### Computed Young's modulus, density, bulk modulus and mean nearest-neighbour distance for crystals that contain chlorine

These are calculated values, not measured ones: Young's modulus, density, bulk modulus and mean nearest-neighbour distance for 10 crystals that contain chlorine, computed with PET-OMat-S using UPET.

| crystal | structure | Young's modulus (GPa) | density (g/cm³) | bulk modulus (GPa) | mean nearest-neighbour distance (Å) |
|---|---|---|---|---|---|
| VNCl | Cmmm | 168.85 | 4.0 | 119 | 2.065 |
| CsSnI2Cl | P4/mmm | 21.17 | 4.0 | 18 | 3.231 |
| Sr4H4BrCl3 | I4mm | 55.14 | 3.6 | 36 | 2.710 |
| CsLaCl4 | R-3m | 23.74 | 3.3 | 21 | 2.970 |
| NaLi2AgCl4 | R3m | 30.06 | 3.0 | 30 | 2.689 |
| Ca6As3BrCl2 | P31m | 23.24 | 2.7 | 32 | 2.852 |
| Rb2Ge2I3Cl3 | Pmmm | 27.12 | 3.7 | 21 | 2.968 |
| K3Fe2Cl7 | I4/mmm | 26.98 | 2.5 | 22 | 2.665 |
| NaAg3Cl4 | P-43m | 9.94 | 3.6 | 26 | 2.630 |
| Ni2Sb2PCl | P2_1 | 83.69 | 6.5 | 80 | 2.387 |

There is a tendency for the mean nearest-neighbour distance to be smaller where the bulk modulus is higher. Compare Sr4H4BrCl3 with NaAg3Cl4: at 36 GPa against 26 GPa, the bulk modulus of Sr4H4BrCl3 is higher, while its mean nearest-neighbour distance of 2.710 Å is larger than the 2.630 Å of NaAg3Cl4. The mean nearest-neighbour distance ranges from 2.065 Å for VNCl up to 3.231 Å for CsSnI2Cl.

Keep in mind that these calculations say nothing about whether each crystal can be made. Some of them exist only on paper.